The table lists the density of states near the Fermi level, distance to the site's neighbours and change in volume per atom of 11 point defects in crystals that contain niobium. I calculated all values with PBEsol in the unnamed plane-wave code.

```
crystal     crystal structure                      defect  DOS within 0.4 eV of the Fermi level (states/eV per atom)  mean distance to neighbours (Å)  change in volume (%)
Nb                        bcc                    6.25% As                                                       1.13                           2.8327                 −0.77
NbRu3              Cu3Au type                    4.17% Co                                                       1.09                           2.6909                 −0.69
Nb3Si                   Pm-3n  Ga-doped, cell of 32 atoms                                                       1.08                           2.8690                  0.49
NbAu2                  P6/mmm   V-doped, cell of 27 atoms                                                       0.42                           2.9430                 −0.58
NbAl6W                 P4/mmm                    4.17% Zn                                                       0.35                           2.7832                 −0.36
Zr3Hf2NbN6               P3m1   W-doped, cell of 48 atoms                                                       0.29                           2.1777                 −0.28
Hf2Ta3NbC6                 Pm   B-doped, cell of 24 atoms                                                       0.28                           2.2815                  0.74
Ta3Nb5N8                   Pm  Zr-doped, cell of 32 atoms                                                       0.23                           2.2406                  0.67
NbAsP                    C2/m   O-doped, cell of 36 atoms                                                       0.21                           1.7502                 −1.36
Hf5NbC6                 P-3m1   W-doped, cell of 48 atoms                                                       0.21                           2.2204                 −0.39
TaNbN2                    P-6   C-doped, cell of 36 atoms                                                       0.10                           2.1346                  0.25
```

The density of states near the Fermi level and the distance to the site's neighbours tend to move together in this set: crystals with a higher density of states near the Fermi level usually have a larger distance to the site's neighbours. Against this trend, Nb with 6.25% As has a distance to the site's neighbours of 2.8327 Å, which is smaller than the 2.9430 Å of V-doped NbAu2, although its density of states near the Fermi level of 1.13 states/eV per atom is higher than the 0.42 states/eV per atom of V-doped NbAu2. In this set, Nb with 6.25% As has the highest density of states near the Fermi level and C-doped TaNbN2 the lowest density of states near the Fermi level, with values of 1.13 states/eV per atom and 0.10 states/eV per atom.